The table below lists the elastic constant C13, mean nearest-neighbour distance, Young's modulus and elastic constant C11 of 9 crystals of space group R3m, all calculated with PBEsol in VASP. A calculation of this kind does not establish that a crystal can be made, and some of the crystals considered here exist only on paper.

| crystal | C13 (GPa) | mean nearest-neighbour distance (Å) | Young's modulus (GPa) | C11 (GPa) |
|---|---|---|---|---|
| MgZnTe2 | 27.41 | 2.6707 | 43 | 67.01 |
| ScAl2InN4 | 94.82 | 2.1338 | 346 | 430.49 |
| Cd2TeS | 34.53 | 2.6218 | 41 | 73.19 |
| Na2Li2TeSe | 18.88 | 2.8155 | 27 | 37.32 |
| Al3In2As5 | 35.73 | 2.4887 | 85 | 115.41 |
| Sn2Pb3Se3S2 | 43.88 | 2.9618 | 80 | 96.03 |
| AlB4As4N | 46.71 | 1.9510 | 274 | 325.75 |
| Ga3In2As2P3 | 37.00 | 2.4225 | 97 | 125.08 |
| Y2CoAgBi2 | 53.16 | 2.7394 | 105 | 129.96 |

Crystals with a higher elastic constant C11 tend to have a smaller mean nearest-neighbour distance, although the trend is not without exceptions. An exception is found in Sn2Pb3Se3S2 and MgZnTe2, where the crystal with the higher elastic constant C11, Sn2Pb3Se3S2 (96.03 GPa against 67.01 GPa), has the larger mean nearest-neighbour distance, 2.9618 Å against 2.6707 Å. The mean nearest-neighbour distance ranges from 1.9510 Å for AlB4As4N to 2.9618 Å for Sn2Pb3Se3S2.